### Volume per atom and density of states near the Fermi level of crystals of two elements

For 10 crystals of two elements, we calculated the volume per atom and density of states near the Fermi level with r2SCAN, running the unnamed code. Here is what came out. The mean atomic mass is not a calculated result. It follows directly from the formula.

```
crystal	volume per atom (Å³)	DOS within 0.2 eV of the Fermi level (states/eV per atom)	mean atomic mass (u)
Pt9Mo (P-6m2)	15.372	1.315	185.17
AlAu (Cmmm)	16.875	0.201	111.98
HfTi (Cm)	19.891	0.878	113.18
TiH (P4_2/mmc)	9.896	0.449	24.44
HfSe (WC type)	19.333	0.072	128.73
MoB4 (Immm)	8.491	0.076	27.84
ScTa5 (P-62m)	19.161	1.085	158.28
ZrSi2 (fluorite)	20.729	0.874	49.13
NiTe (NiAs type)	18.256	0.602	93.15
InSe (rock salt)	25.164	0.483	96.90
```

The volume per atom ranges from 8.491 Å³ for MoB4 up to 25.164 Å³ for InSe. As far as this table goes, the mean atomic mass and the volume per atom look unrelated.